For 12 point defects in crystals that contain copper, the distance to the site's neighbours, density of states near the Fermi level and change in volume per atom given below were obtained from PBEsol calculations performed with VASP.

```
crystal	crystal structure	defect	mean distance to neighbours (Å)	DOS within 0.4 eV of the Fermi level (states/eV per atom)	change in volume (%)
AlCu	WC type	Co-doped, cell of 36 atoms	2.637	0.2	-0.77
Al5Cu3Ag2	Cm	25% Pt	2.721	0.2	-1.03
MgZnCu	Imma	12.5% Cd	2.967	0.3	-0.08
Al2CuIr	P4/mmm	6.25% Zn	2.604	0.3	-0.04
In2Cu3Ag3	Pmm2	12.5% Mg	2.887	0.3	-1.92
Cu3Sn	P6_3/mmc	16.7% Pt	2.731	0.3	3.28
CuAgPt	P3m1	11.1% Au	2.768	0.4	0.65
CuPdP	P-62m	16.7% S	2.529	0.4	0.96
CuO	P4_2/mmc	As-doped, cell of 32 atoms	2.246	0.5	4.27
Sr2CuAsO6	Fm-3m	Sn-doped, cell of 40 atoms	2.017	0.5	2.53
Fe2Co3Cu3	P-4m2	8.33% Ni	2.487	0.8	0.03
CoCu	R-3m	12.5% Al	2.509	0.9	1.47
```

Of all entries, MgZnCu with 12.5% Cd shows the largest distance to the site's neighbours, 2.967 Å, and Sn-doped Sr2CuAsO6 the smallest, 2.017 Å. Crystals with a larger distance to the site's neighbours tend to have a lower density of states near the Fermi level. An exception is MgZnCu with 12.5% Cd: its distance to the site's neighbours (2.967 Å) is larger than that of Co-doped AlCu (2.637 Å), yet its density of states near the Fermi level (0.3 states/eV per atom) is higher than that of Co-doped AlCu (0.2 states/eV per atom). Comparable values of the distance to the site's neighbours (2.529 Å for CuPdP with 16.7% S, 2.509 Å for CoCu with 12.5% Al) are accompanied by distinctly different values of the density of states near the Fermi level (0.4 states/eV per atom and 0.9 states/eV per atom). Those 3 crystals that contain silver show a mean distance to the site's neighbours of 2.792 Å, whereas the others show 2.525 Å.